The 8 crystals that contain magnesium in the following table were each treated with PBEsol in SIESTA 5.4.2, and the table shows the calculated band gap and density.

```
crystal       structure  band gap (eV)  density (g/cm³)
MgGa2SnN4            Pm          0.831             5.46
Mg3ZnSe4           Cmmm          0.524             4.64
MgPdO2             R-3m          0.000             6.46
CaMgMn2Bi4         Pmm2          0.000             8.36
MgCd3TeSe3         P3m1          0.703             5.09
Mg2ZnO3            C2/m          3.011             4.69
MgZn2HgSe2S2       Ima2          1.086             5.09
MgHgPb2As4          I-4          0.000             6.49
```

On the whole, the band gap is smaller where the density is higher. Compare MgZn2HgSe2S2 with Mg3ZnSe4: MgZn2HgSe2S2 has the higher density (5.09 g/cm³ against 4.64 g/cm³) but the larger band gap (1.086 eV against 0.524 eV).